Density, Debye temperature and Poisson's ratio of crystals of space group Pc: calculated values

Calculations with MACE-MPA-0 in MACE gave the density, Debye temperature and Poisson's ratio of 10 crystals of space group Pc, which the table reports.

```
crystal      density (g/cm³)  elastic Debye temperature (K)  Poisson's ratio
PdPtSiGe              10.586                          291.5           0.3419
HfVO4                  7.389                          450.3           0.3450
Zn2SiSnN4              5.645                          528.2           0.2871
Zn2SiGeN4              5.312                          644.8           0.2637
Zn2SiGeSb4             5.166                          205.1           0.3332
Zn2SiGeAs4             4.793                          291.2           0.3134
Si3Ge3Sn2              4.470                          300.1           0.2898
Li2GeSnN2O2            4.404                          454.5           0.2415
Zn2SiGeP4              3.662                          402.8           0.2885
SnSiO4                 3.578                          363.2           0.2047
```

Of all entries, HfVO4 has the highest Poisson's ratio (0.3450) and SnSiO4 the lowest Poisson's ratio (0.2047). In most cases, a higher density goes with a higher Poisson's ratio.

Zn2SiSnN4 and Zn2SiGeAs4 depart from this tendency. The density of Zn2SiSnN4 is higher (5.645 g/cm³ against 4.793 g/cm³), but its Poisson's ratio is lower (0.2871 against 0.3134). Averaged over the 4 crystals that contain tin, the Poisson's ratio is 0.2558. For the remaining crystals it is 0.3143.